# Films with (100) faces: density of states near the Fermi level, surface energy and work function

Listed here are 15 films with (100) faces with their density of states near the Fermi level, surface energy and work function. All values were calculated with LDA in GPAW.

\begin{tabular}{lrrrrr}
\hline
crystal & crystal structure & film & DOS within 0.2 eV of the Fermi level (states/eV per atom) & surface energy (J/m²) & work function (eV) \\
\hline
Nb2W2Mo(100) & C2/m & 19.4 Å & 0.59 & 3.12 & 3.9 \\
NbMoAs2(100) & Imm2 & 5.0 Å & 0.45 & 1.91 & 4.7 \\
TiSi2(100) & Fddd & 3.6 Å & 0.68 & 2.28 & 4.1 \\
Ag3Sn(100) & Pmmn & 4.7 Å & 0.50 & 0.91 & 4.8 \\
MgAl2InSi2(100) & Pmn2\_1 & 6.0 Å & 0.25 & 0.84 & 4.3 \\
CaMoS2Cl(100) & I-4m2 & 5.7 Å & 0.46 & 0.71 & 4.6 \\
ZrPtSi2(100) & Pmn2\_1 & 6.1 Å & 0.50 & 1.52 & 4.5 \\
WO2(100) & rutile & 12.3 Å & 0.33 & 2.12 & 6.2 \\
NiGe(100) & Pnma & 5.2 Å & 0.52 & 1.98 & 4.7 \\
W3Mo2(100) & C2/m & 6.4 Å & 0.99 & 3.95 & 4.6 \\
ZrVSi2(100) & Pmn2\_1 & 5.5 Å & 0.86 & 2.16 & 4.2 \\
Hf2Ta3(100) & C2/m & 20.7 Å & 1.26 & 2.14 & 3.6 \\
TiNbO4(100) & Cmmm & 6.6 Å & 0.47 & 0.84 & 4.9 \\
PtIrGe2(100) & Pmn2\_1 & 5.5 Å & 0.48 & 1.86 & 5.0 \\
Cu3Sn(100) & Pmmn & 8.4 Å & 0.31 & 1.20 & 4.9 \\
\hline
\end{tabular}

- Of all entries, W3Mo2(100) has the highest surface energy (3.95 J/m²) and CaMoS2Cl(100) the lowest (0.71 J/m²).
- There is a tendency for the density of states near the Fermi level to be higher where the surface energy is higher.
- This does not hold for WO2(100) and Ag3Sn(100). The surface energy of WO2(100) is higher (2.12 J/m² against 0.91 J/m²), while its density of states near the Fermi level is lower (0.33 states/eV per atom against 0.50 states/eV per atom).
- Averaged over the 3 crystals that contain tungsten, the surface energy is 3.06 J/m², compared with 1.53 J/m² for the rest.